Below you'll find the gap between filled and empty levels and distance to the site's neighbours of 12 nitrogen-doped crystals. Everything was calculated in the unnamed plane-wave code at the PBEsol level.

| crystal | crystal structure | defect | gap between filled and empty levels (eV) | mean distance to neighbours (Å) |
|---|---|---|---|---|
| SiC | P6_3mc | N-doped, cell of 48 atoms | 0.000 | 1.91 |
| Ca3SiO5 | R3m | N-doped, cell of 27 atoms | 0.000 | 1.74 |
| Mg2CdO3 | P-3m1 | N-doped, cell of 24 atoms | 0.000 | 2.23 |
| ScInCu2O4 | C2/m | N-doped, −0.75% biaxial strain in the (001) plane, cell of 32 atoms | 0.000 | 1.77 |
| SiGe | P-6m2 | N-doped, +0.8% biaxial strain in the (0001) plane, cell of 36 atoms | 0.000 | 2.14 |
| Mg3Zn2HgO6 | C2 | N-doped, cell of 36 atoms | 0.226 | 2.02 |
| HfSiO4 | P-6m2 | N-doped, cell of 36 atoms | 0.402 | 1.71 |
| YPO4 | I4_1/amd | N-doped, cell of 36 atoms | 0.439 | 1.62 |
| CdSnO3 | R-3 | N-doped, cell of 40 atoms | 0.463 | 2.15 |
| Sc2AlGaO6 | Cm | N-doped, cell of 40 atoms | 0.508 | 2.05 |
| GeO2 | P4_2/mnm | N-doped, cell of 24 atoms | 0.575 | 1.92 |
| KSrCO3F | P-6m2 | N-doped, cell of 42 atoms | 1.163 | 1.31 |

There's no obvious trend connecting distance to the site's neighbours with gap between filled and empty levels in these data. Of the crystals listed, 4 contain silicon. Their gap between filled and empty levels averages 0.101 eV, against 0.422 eV for the remaining ones. If you only looked at distance to the site's neighbours, you'd call N-doped SiC (1.91 Å) and N-doped GeO2 (1.92 Å) alike. Their gap between filled and empty levels of 0.000 eV and 0.575 eV says otherwise.